### Net spin moment per atom and degree of spin polarisation near the Fermi level of crystals that contain antimony: calculated values

The table lists 12 crystals that contain antimony together with their net spin moment per atom and degree of spin polarisation near the Fermi level. All values were calculated with PBEsol in FLEUR MaX-R8.1.

```
crystal	net moment per atom (μB)	degree of spin polarisation (%)
EuCuSb (P6_3/mmc)	2.332	96.6
EuAuSb (P6_3/mmc)	2.326	94.4
EuAgSb (P6_3/mmc)	2.325	96.5
MnNiSb (half-Heusler)	1.333	94.4
MnPd2Sb (Heusler)	1.065	15.4
FeSbO3 (R3c)	0.973	46.2
MnNi2Sb (Heusler)	0.972	10.1
TmSb (rock salt)	0.770	91.5
CaFe2Sb2 (I4/mmm)	0.706	38.5
CrSb2 (Pnnm)	0.669	93.2
FePd6Sb (P4/mmm)	0.568	40.6
Pt2Re2SnSb (R3m)	0.365	0.2
```

The largest net spin moment per atom in the table belongs to EuCuSb, at 2.332 μB. The smallest belongs to Pt2Re2SnSb, at 0.365 μB. The degree of spin polarisation near the Fermi level and the net spin moment per atom go roughly hand in hand here. A higher degree of spin polarisation near the Fermi level generally comes with a larger net spin moment per atom. CrSb2 and MnPd2Sb run against this tendency. Although CrSb2 has the higher degree of spin polarisation near the Fermi level (93.2 %, compared with 15.4 % for MnPd2Sb), its net spin moment per atom of 0.669 μB is smaller than the 1.065 μB of MnPd2Sb. Some crystals here contain europium, namely 3 of them. Their net spin moment per atom averages 2.328 μB. The rest average 0.825 μB. Look at EuCuSb 2.332 μB, EuAgSb 2.325 μB, EuAuSb 2.326 μB. The crystals differ only in one element, which descends its group. The net spin moment per atom neither rises nor falls all the way. The degree of spin polarisation near the Fermi level hardly separates EuAuSb from CrSb2: 94.4 % against 93.2 %. The net spin moment per atom separates them clearly: 2.326 μB against 0.669 μB.